# Table of Debye temperature, Young's modulus and volume per atom for crystals of two elements

Calculations with SevenNet-l3i5 in SevenNet 0.13.0 yield the Debye temperature, Young's modulus and volume per atom for 9 crystals of two elements. These values make up the table.

| crystal | elastic Debye temperature (K) | Young's modulus (GPa) | volume per atom (Å³) |
|---|---|---|---|
| Ta6Nb (C2/m) | 143.9 | 55.39 | 18.32 |
| LiPd (R-3m) | 287.8 | 77.15 | 14.22 |
| TiZn3 (Cu3Au type) | 314.9 | 97.35 | 15.12 |
| Fe7Ni (Fm-3m) | 324.4 | 106.20 | 11.61 |
| ZrAl3 (Cu3Au type) | 333.1 | 74.81 | 17.32 |
| Al5Ni2 (P6_3/mmc) | 410.6 | 100.54 | 14.20 |
| GaN (rock salt) | 584.5 | 260.30 | 9.76 |
| TiO2 (rutile) | 743.6 | 260.64 | 10.70 |
| TiN (WC type) | 837.2 | 384.72 | 9.91 |

The volume per atom is largest for Ta6Nb (18.32 Å³). It is smallest for GaN (9.76 Å³). Crystals with a higher Young's modulus tend to have a smaller volume per atom. Compare TiZn3 with LiPd. The Young's modulus is 97.35 GPa for TiZn3 and 77.15 GPa for LiPd. The volume per atom, however, is 15.12 Å³ for TiZn3 and 14.22 Å³ for LiPd, so it is larger for TiZn3.